# Computed density, Fermi velocity and lattice parameter a of crystals of space group F-43m

The values below were calculated, not measured. They cover density, Fermi velocity and lattice parameter a for 6 crystals of space group F-43m and were obtained with optB88-vdW in VASP 6.6.1. The mean atomic mass was not calculated but followed from the formula.

```
crystal	mean atomic mass (u)	density (g/cm³)	mean Fermi velocity (×10⁵ m/s)	a (Å)
MnFeCoSn	72	9.09	1.60	5.952
MnInFeCo	71	8.77	1.67	5.995
AlNi2Ag	63	7.95	5.71	5.950
MnFeCoGe	61	8.72	1.58	5.694
MnGaFeCo	60	8.65	1.07	5.686
MnAlCoSi	42	6.26	3.29	5.638
```

On the whole, a higher density went with a higher mean atomic mass in this table. Against this tendency, MnFeCoGe had a higher density than AlNi2Ag (8.72 g/cm³ and 7.95 g/cm³) but a lower mean atomic mass (61 u and 63 u).

Volume per atom explains why AlNi2Ag was less dense than MnFeCoGe even with heavier atoms. Each atom of AlNi2Ag occupied 13.164 Å³, each atom of MnFeCoGe only 11.537 Å³, and density is the mean atomic mass divided by the volume per atom. The highest density was found for MnFeCoSn, at 9.09 g/cm³. The lowest density was that of MnAlCoSi, at 6.26 g/cm³.